In the table, calculated values of the density of states near the Fermi level and distance to the site's neighbours are given for 12 point defects in crystals that contain germanium. The calculations were performed with GPAW 26.7.0 at the PBEsol level.

| crystal | crystal structure | defect | DOS within 0.4 eV of the Fermi level (states/eV per atom) | mean distance to neighbours (Å) |
|---|---|---|---|---|
| Si4GeC3 | Pm | 16.7% B | 0.08 | 1.9529 |
| Si2GeC | P3m1 | 25% B | 0.16 | 2.0296 |
| BeGeAsP | R3m | 25% S | 0.15 | 2.2269 |
| Ge5C3 | Pmm2 | 16.7% P | 0.16 | 2.3077 |
| Si4GeC | P3m1 | As-doped, −2% biaxial strain in the (0001) plane, cell of 24 atoms | 0.19 | 2.3418 |
| Si2GeSnC2 | P3m1 | 25% Ga | 0.16 | 2.4133 |
| Si4Ge3Sn | P3m1 | 6.25% Al | 0.10 | 2.4351 |
| Ge | diamond | 3.12% As | 0.19 | 2.5157 |
| Si2Ge5Sn | P3m1 | Sb-doped, cell of 32 atoms | 0.18 | 2.6323 |
| TaGe2 | P6_222 | 5.56% Zn | 0.30 | 2.7597 |
| Pt2SiGe | Pmc2_1 | 25% Sb, +1% biaxial strain in the (001) plane | 0.29 | 2.8111 |
| Ca2Cd6SiGe | P4mm | 16.7% In | 0.38 | 2.9587 |

Among the crystals listed, the density of states near the Fermi level is highest for Ca2Cd6SiGe with 16.7% In, at 0.38 states/eV per atom, and lowest for Si4GeC3 with 16.7% B, at 0.08 states/eV per atom. A larger distance to the site's neighbours is, in most cases, accompanied by a higher density of states near the Fermi level. Not every pair fits. For Si4Ge3Sn with 6.25% Al the distance to the site's neighbours is 2.4351 Å and the density of states near the Fermi level is 0.10 states/eV per atom. For Si2GeC with 25% B they are 2.0296 Å and 0.16 states/eV per atom. The density of states near the Fermi level of Si4Ge3Sn with 6.25% Al is lower, although its distance to the site's neighbours is larger.